Computed change in volume per atom and distance to the site's neighbours of point defects in crystals that contain nitrogen

Listed here are 9 point defects in crystals that contain nitrogen together with their change in volume per atom and distance to the site's neighbours, each obtained from a MACE-MPA-0 calculation in MACE.

| crystal | crystal structure | defect | change in volume (%) | mean distance to neighbours (Å) |
|---|---|---|---|---|
| ScInN2 | I4_1/amd | 12.5% Cd | 0.5 | 2.390 |
| Mg4HfN4 | P-43m | O-doped, cell of 36 atoms | 0.6 | 2.167 |
| SiN2 | Pa-3 | Rh-doped, cell of 48 atoms | 0.9 | 1.996 |
| AlGa7N8 | P3m1 | 12.5% C | 1.0 | 1.990 |
| HfTi3N4 | R-3m | Bi-doped, cell of 32 atoms | 3.0 | 2.372 |
| AlGa2N3 | I-4m2 | S-doped, cell of 30 atoms | 4.2 | 2.286 |
| CuPN2 | I-42d | 25% Mo | 5.9 | 1.954 |
| Ti7C3N4 | R3m | 25% S | 7.9 | 2.516 |
| Ti3CrN4 | Pm-3m | 25% Cl | 18.0 | 2.215 |

The change in volume per atom ranges from 0.5 % for ScInN2 with 12.5% Cd to 18.0 % for Ti3CrN4 with 25% Cl. Across these crystals, knowing the change in volume per atom says little about the distance to the site's neighbours. The 3 crystals that contain titanium have a mean change in volume per atom of 9.6 %, while the remaining ones average 2.2 %.